Calculated Fermi velocity, volume per atom and density of crystals that contain nickel

The table below lists the Fermi velocity, volume per atom and density of 9 crystals that contain nickel, as calculated with PBEsol in GPAW 26.7.0.

| crystal | structure | mean Fermi velocity (×10⁵ m/s) | volume per atom (Å³) | density (g/cm³) |
|---|---|---|---|---|
| Al2Ni | antifluorite | 8.932 | 14.94 | 4.2 |
| NiSiAs | half-Heusler | 5.801 | 14.88 | 6.0 |
| LiNi2Si | Heusler | 5.187 | 10.39 | 6.1 |
| MgNiSb | half-Heusler | 6.840 | 18.04 | 6.3 |
| Fe3Ni | P4/mmm | 2.373 | 11.18 | 8.4 |
| ZnNiCu2 | P4/mmm | 6.623 | 11.46 | 9.1 |
| Ni3Sn | Fm-3m | 4.797 | 12.48 | 9.8 |
| TaNiSi | half-Heusler | 3.871 | 14.76 | 10.0 |
| Ni2RuPb | Heusler | 1.608 | 13.92 | 12.7 |

As a rule, though not without exceptions, the crystals with the higher Fermi velocity are those with the lower density. This does not hold for MgNiSb and NiSiAs. The Fermi velocity is 6.840 ×10⁵ m/s for MgNiSb and 5.801 ×10⁵ m/s for NiSiAs, whereas the density is 6.3 g/cm³ for MgNiSb and 6.0 g/cm³ for NiSiAs, so that the density of MgNiSb is higher. Another case of this kind is found in ZnNiCu2 and LiNi2Si. The Fermi velocity of ZnNiCu2, 6.623 ×10⁵ m/s, is higher than that of LiNi2Si, 5.187 ×10⁵ m/s. Nevertheless, the density of ZnNiCu2 (9.1 g/cm³) is higher than that of LiNi2Si (6.1 g/cm³). The density ranges from 4.2 g/cm³ for Al2Ni to 12.7 g/cm³ for Ni2RuPb.